### Values of longitudinal speed of sound and transverse speed of sound for a set of crystals that contain arsenic

Below are the longitudinal speed of sound and transverse speed of sound of 12 crystals that contain arsenic, all calculated with PET-OMAD-S in UPET.

| crystal | structure | longitudinal speed of sound (km/s) | transverse speed of sound (km/s) |
|---|---|---|---|
| GaMoAs | I4mm | 6.0 | 3.727 |
| Sc4SbAs3 | Pm-3m | 5.2 | 2.916 |
| Al3GaSb2As2 | R3m | 4.7 | 2.644 |
| Al2SbAs | P-3m1 | 4.6 | 2.339 |
| Zn2GeSnAs4 | I-4 | 4.4 | 2.454 |
| Al2GaIn2SbAs4 | Cm | 4.4 | 2.410 |
| Zn2GeSnAs4 | Pc | 4.4 | 2.445 |
| HfAs | rock salt | 4.3 | 2.220 |
| AlIn2SbAs2 | P3m1 | 4.0 | 2.166 |
| In2SbAs | Pmn2_1 | 3.6 | 1.934 |
| KZn4As3 | P4/mmm | 3.4 | 1.799 |
| CdHgAs4 | F222 | 3.0 | 1.573 |

Broadly speaking, a crystal with a higher transverse speed of sound also has a higher longitudinal speed of sound, but the pattern is not strict. Compare Zn2GeSnAs4 (I-4) with Al2SbAs. The transverse speed of sound of Zn2GeSnAs4 (I-4) is higher (2.454 km/s against 2.339 km/s), and still its longitudinal speed of sound of 4.4 km/s is lower than that of Al2SbAs, which is 4.6 km/s. Of all the crystals here, GaMoAs has the highest transverse speed of sound (3.727 km/s) and CdHgAs4 the lowest (1.573 km/s).